### On the outward shift of the neighbours and defect formation energy of point defects in crystals that contain gallium

Below are outward shift of the neighbours and defect formation energy of 10 point defects in crystals that contain gallium, all computed with MACE-MPA-0 using MACE.

| crystal | crystal structure | defect | mean outward shift of neighbours (Å) | defect formation energy (eV) |
|---|---|---|---|---|
| Ba2NbGaO6 | P4/mmm | Nb-on-Ga antisite, cell of 40 atoms | -0.05 | -2.898 |
| AlGa2InO6 | R3 | Ga vacancy (site 1 of 2), cell of 39 atoms | 0.16 | 7.738 |
| Ga2In2AsP3 | Pmm2 | As-on-P antisite (site 2 of 2), cell of 32 atoms | 0.07 | 0.093 |
| Al4GaSb5 | R3m | Ga vacancy, cell of 39 atoms | -0.26 | 1.556 |
| Sc3Ga8Au3 | Immm | Sc vacancy (18-fold site), cell of 27 atoms | -0.02 | 2.173 |
| Sc3GaInN5 | Cm | N vacancy (next to 1 Ga and 5 Sc), cell of 29 atoms | 0.08 | 3.046 |
| LaGa2 | Cmmm | Ga vacancy, −2.4% biaxial strain in the (11-20) plane, cell of 23 atoms | -0.15 | 1.547 |
| AlGa3O6 | R3 | O vacancy (site 1 of 2), cell of 39 atoms | -0.07 | 5.277 |
| AlGa5P6 | Pm | Ga vacancy (site 5 of 5), cell of 23 atoms | -0.16 | 2.832 |
| Ti6Al5Ga | C2/m | Al-on-Ti antisite (next to 6 Al, 2 Ga and 4 Ti), cell of 36 atoms | 0.00 | 0.337 |

No clear link between the defect formation energy and the outward shift of the neighbours appears here. The highest defect formation energy belongs to the Ga vacancy in AlGa2InO6 (7.738 eV), the lowest to the Nb-on-Ga antisite in Ba2NbGaO6 (-2.898 eV). Mean defect formation energy: 3.548 eV for the 5 crystals that contain aluminium, 0.792 eV for the others.

The defects are neutral, and their energies are for atoms exchanged with the pure elements.